Calculated Poisson's ratio and bulk modulus of crystals that contain beryllium

For 9 crystals that contain beryllium, we calculated the Poisson's ratio and bulk modulus with SevenNet-0+D3(BJ), using SevenNet 0.13.0, and the results are collected in the table below.

| crystal | Poisson's ratio | bulk modulus (GPa) |
|---|---|---|
| BeCl2 (Ibam) | 0.215 | 9.7 |
| BeBrCl (Ima2) | 0.229 | 10.8 |
| BeBr2 (Ibam) | 0.250 | 16.8 |
| Zn2BeCdTe2Se2 (Cmm2) | 0.370 | 55.7 |
| ZnBe2Cd3Se6 (P1) | 0.351 | 59.2 |
| Be2HgSeS2 (Imm2) | 0.295 | 62.9 |
| Be4CdSe5 (I-4m2) | 0.330 | 67.0 |
| ZnBe2Cd3S6 (P1) | 0.337 | 69.6 |
| ZnBe2Cd3O6 (P1) | 0.367 | 121.6 |

Of all the entries, Zn2BeCdTe2Se2 reaches the highest Poisson's ratio, 0.370, whereas BeCl2 shows the lowest, 0.215. In general, the bulk modulus is higher where the Poisson's ratio is higher, although the trend is not strict.

The trend does not hold for Zn2BeCdTe2Se2 and Be4CdSe5. Although the Poisson's ratio of Zn2BeCdTe2Se2, 0.370, is higher than that of Be4CdSe5, 0.330, its bulk modulus is lower, at 55.7 GPa against 67.0 GPa. Along ZnBe2Cd3O6 0.367, ZnBe2Cd3S6 0.337, ZnBe2Cd3Se6 0.351, in which only one element changes down its group, the Poisson's ratio follows no steady trend.